Computed formation energy and band gap of crystals of space group Amm2

Using VASP 6.6.1 with rSCAN, we computed the formation energy and band gap of 11 crystals of space group Amm2. The results are listed in the table. The calculations did not establish whether all of the crystals can be synthesised, and some of them are known only on paper.

| crystal | formation energy (eV/atom) | band gap (eV) |
|---|---|---|
| BaCaHf2O6 | -3.691 | 4.3 |
| BaSrHf2O6 | -3.745 | 4.2 |
| BaHf2PbO6 | -3.309 | 4.2 |
| Zr2SnPb3O9 | -2.392 | 3.2 |
| Mg2Zn2SeS3 | -1.259 | 2.8 |
| Al3InO4 | -2.376 | 2.4 |
| AlIn3O4 | -1.857 | 1.7 |
| Al4As3P | -0.668 | 1.6 |
| YSc3In2N6 | -1.367 | 1.2 |
| NaLaTi2S6 | -1.608 | 0.3 |
| Cd2TeSe | -0.488 | 0.0 |

I found that a larger band gap usually went together with a lower formation energy. This did not hold for Mg2Zn2SeS3 and AlIn3O4. The band gap of Mg2Zn2SeS3 was larger, 2.8 eV against 1.7 eV, yet its formation energy was higher, -1.259 eV/atom against -1.857 eV/atom.